Linear thermal expansion coefficient at 300 K, elastic constant C33 and bulk modulus across crystals that contain cadmium

Table of linear thermal expansion coefficient at 300 K, elastic constant C33 and bulk modulus for 10 crystals that contain cadmium. The calculations were done in VASP with PBEsol. For the mean atomic mass, the formula is all we need, so it isn't a result of the calculations.

| crystal | linear thermal expansion at 300 K (×10⁻⁶/K) | mean atomic mass (u) | C33 (GPa) | bulk modulus (GPa) |
|---|---|---|---|---|
| ZnCdO2 (R3m) | 3 | 52.45 | 212.36 | 117 |
| CdHgSeS (P3m1) | 4 | 106.01 | 88.36 | 55 |
| Zn2CdS3 (P3m1) | 5 | 56.56 | 131.93 | 71 |
| Cd3HgTe4 (P-4m2) | 6 | 131.03 | 52.57 | 42 |
| ZnCdSe2 (R3m) | 6 | 83.93 | 102.54 | 57 |
| CdAs2 (I4_122) | 7 | 87.42 | 92.41 | 46 |
| Tl2CdTe4 (I-4) | 9 | 147.37 | 37.89 | 24 |
| CaCd2P2 (P-3m1) | 14 | 65.37 | 98.41 | 64 |
| BaCd (CsCl type) | 19 | 124.87 | 51.49 | 24 |
| K4CdP2 (R-3m) | 26 | 47.25 | 42.68 | 18 |

The linear thermal expansion coefficient at 300 K runs from 3 ×10⁻⁶/K for ZnCdO2 up to 26 ×10⁻⁶/K for K4CdP2. Linear thermal expansion coefficient at 300 K and bulk modulus tend to move in opposite directions here: where the linear thermal expansion coefficient at 300 K is larger, the bulk modulus is mostly lower. CaCd2P2 and Cd3HgTe4 don't fit this. The linear thermal expansion coefficient at 300 K of CaCd2P2 is larger (14 ×10⁻⁶/K vs. 6 ×10⁻⁶/K), but its bulk modulus of 64 GPa is higher than the 42 GPa of Cd3HgTe4. On average, the linear thermal expansion coefficient at 300 K is 5 ×10⁻⁶/K for the 3 crystals that contain zinc and 12 ×10⁻⁶/K for the others.